### Minimum direct gap and effective electron mass for crystals that contain oxygen

The following table contains calculated minimum direct gap and effective electron mass for 9 crystals that contain oxygen. All calculations used PBEsol and were run in FLEUR MaX-R8.1. The structures employed here were taken from earlier relaxations performed with r2SCAN.

\begin{tabular}{lrrr}
\hline
crystal & structure & minimum direct gap (eV) & electron mass (mₑ) \\
\hline
LaTaSn2O6 & Fm-3m & 1.19 & 0.26 \\
CaIn2O4 & spinel & 2.06 & 0.30 \\
SrHfO3 & cubic perovskite & 3.89 & 0.47 \\
MgTiO3 & R3c & 3.63 & 1.88 \\
HfGeO4 & P-4m2 & 1.24 & 0.26 \\
YGaO3 & Pnma & 3.96 & 0.45 \\
AlInO3 & Imma & 1.92 & 0.28 \\
ScAlO3 & C2/c & 4.00 & 2.64 \\
ScAlO3 & I4/mcm & 2.78 & 1.18 \\
\hline
\end{tabular}

Crystals with a larger minimum direct gap generally also have a larger effective electron mass, although the trend is not without exceptions. The trend does not hold for YGaO3 and MgTiO3. The minimum direct gap is larger for YGaO3 (3.96 eV) than for MgTiO3 (3.63 eV), but the effective electron mass of YGaO3, 0.45 mₑ, is smaller than the 1.88 mₑ of MgTiO3. YGaO3 and ScAlO3 (C2/c) have almost the same minimum direct gap (3.96 eV and 4.00 eV) but clearly different values of effective electron mass (0.45 mₑ and 2.64 mₑ). The values of minimum direct gap span the interval between 1.19 eV, for LaTaSn2O6, and 4.00 eV, for ScAlO3 (C2/c).